This table covers 6 crystals that contain selenium. Its columns give the band gaps. The numbers come from rev-vdW-DF2 calculations run in Quantum ESPRESSO. Keep in mind how the structures were prepared. They were relaxed earlier with PBE. The column with the mean atomic mass needs no calculation. You can get it from the formula alone.

| crystal | structure | mean atomic mass (u) | band gap (eV) |
|---|---|---|---|
| SnPbSeS | Pmm2 | 109.24 | 0.0 |
| Mg4TeSeS2 | P3m1 | 45.99 | 1.3 |
| Sn2Pb2TeSeS2 | Pmm2 | 115.31 | 0.0 |
| Mg3Se2S | P3m1 | 43.82 | 2.5 |
| Sc2GeTe3Se | Imm2 | 89.19 | 0.3 |
| InAgSe2 | I-42d | 95.16 | 0.0 |

The band gap and the mean atomic mass tend to move in opposite directions. Where the band gap is larger, the mean atomic mass is usually lower. A few crystals may not follow this.